For 12 crystals of space group R-3m, elastic constant C44, Young's modulus and formation energy were calculated with PET-MAD-S 1.6 using UPET 0.3.1. The results are given below. The results do not address whether each crystal can be made. Not all of them have been made, and some exist only on paper.

```
crystal     C44 (GPa)  Young's modulus (GPa)  formation energy (eV/atom)
Zr2HfTi2N5     178.87                  353.0                      -1.941
Hf3Ti4N7       184.99                  362.6                      -1.934
Sc4InN5        126.26                  346.9                      -1.765
Zr2Ti2CN3      184.20                  400.7                      -1.726
Zr2HfV2N5      178.85                  347.5                      -1.624
Zr2SeC         105.12                  242.4                      -1.372
Cs2Rb2PBr        4.28                    9.9                      -0.892
Ba4CdHgSn2      15.72                   43.0                      -0.694
Ta2NbW2C5      194.88                  365.9                      -0.341
SiGe5N8        158.29                  436.3                      -0.251
HfZn3Ga3        36.85                  118.6                      -0.181
Zn6Bi3As         6.86                   18.8                       0.157
```

A higher Young's modulus mostly goes with a higher elastic constant C44 in this table. Compared with Hf3Ti4N7, SiGe5N8 has a higher Young's modulus (436.3 GPa against 362.6 GPa) but a lower elastic constant C44 (158.29 GPa against 184.99 GPa), contrary to the tendency. The 6 crystals that contain nitrogen have a mean Young's modulus of 374.5 GPa. For the others the mean is 133.1 GPa. Of all entries, SiGe5N8 shows the highest Young's modulus (436.3 GPa) and Cs2Rb2PBr the lowest (9.9 GPa).